Table of maximum shift of a host atom and outward shift of the neighbours for point defects in crystals that contain silver

Here you'll find 10 point defects in crystals that contain silver. For each, the maximum shift of a host atom and outward shift of the neighbours were calculated with PBEsol in VASP.

| crystal | crystal structure | defect | max. shift of a host atom (Å) | mean outward shift of neighbours (Å) |
|---|---|---|---|---|
| AgPt | R-3m | Pt-on-Ag antisite, cell of 32 atoms | 0.0 | -0.011 |
| Cu7AgO4 | P2/m | Cu vacancy (site 4 of 4), cell of 23 atoms | 0.2 | -0.161 |
| K2AgBiSb2 | P-4m2 | Sb vacancy, cell of 23 atoms | 0.7 | -0.088 |
| AlCu2Ag2 | I4mm | Cu vacancy (8-fold site), cell of 24 atoms | 0.3 | -0.182 |
| CuAgRu | I4mm | Cu-on-Ru antisite, cell of 27 atoms | 0.1 | -0.006 |
| GaInAg2O4 | P2/m | Ga-on-Ag antisite (site 2 of 2), cell of 32 atoms | 0.1 | -0.067 |
| InAg6Sn | P4/mmm | Ag vacancy (next to 8 Ag, 2 In and 2 Sn), cell of 31 atoms | 0.1 | -0.036 |
| InAg3 | Cmmm | Ag-on-In antisite, +0.5% biaxial strain in the (110) plane, cell of 32 atoms | 0.0 | -0.021 |
| AgAuTe4 | P2/c | Ag-on-Au antisite, cell of 24 atoms | 0.1 | 0.048 |
| Al5Ag3 | Amm2 | Al-on-Ag antisite (next to 4 Ag and 8 Al), cell of 32 atoms | 0.0 | -0.004 |

Crystals with a larger outward shift of the neighbours tend to have a smaller maximum shift of a host atom. The Ag-on-Au antisite in AgAuTe4 and the Ag-on-In antisite in InAg3 go against the trend. With 0.048 Å against -0.021 Å, the Ag-on-Au antisite in AgAuTe4 has the larger outward shift of the neighbours, yet its maximum shift of a host atom of 0.1 Å is larger than the 0.0 Å of the Ag-on-In antisite in InAg3. The Ag-on-Au antisite in AgAuTe4 comes out on top for outward shift of the neighbours with 0.048 Å, while the Cu vacancy in AlCu2Ag2 sits at the bottom with -0.182 Å. On average, the outward shift of the neighbours is -0.116 Å for the 3 crystals that contain copper and -0.026 Å for the rest.